For 11 crystals that contain calcium, the effective electron mass and minimum direct gap were obtained from HSE06 calculations carried out in VASP, and the results are compiled below.

```
crystal                    electron mass (mₑ)  minimum direct gap (eV)
CaZrAl2O6 (R32)                          1.30                    5.358
Ba2Ca2BiAsS (I4mm)                       0.26                    1.033
SrCaO2 (R-3m)                            0.52                    5.199
Sr2CaTe3 (P-3m1)                         0.34                    3.337
CaSiO3 (cubic perovskite)                0.37                    6.913
CaIn2O4 (spinel)                         0.32                    3.565
CaSn2O5 (C2/c)                           0.32                    3.314
Sr2CaSe3 (P-3m1)                         0.38                    3.817
CaSe (CsCl type)                         0.42                    1.573
CaSi2O5 (C2/c)                           0.45                    7.171
CaInAsO (P6_3mc)                         0.17                    1.587
```

- A larger effective electron mass is generally accompanied by a larger minimum direct gap, although the trend is not strict.
- This tendency is not followed by CaSe and CaIn2O4. Although the effective electron mass of CaSe is larger (0.42 mₑ against 0.32 mₑ), its minimum direct gap of 1.573 eV is smaller than the 3.565 eV of CaIn2O4.
- The largest effective electron mass is found for CaZrAl2O6 (1.30 mₑ), the smallest for CaInAsO (0.17 mₑ).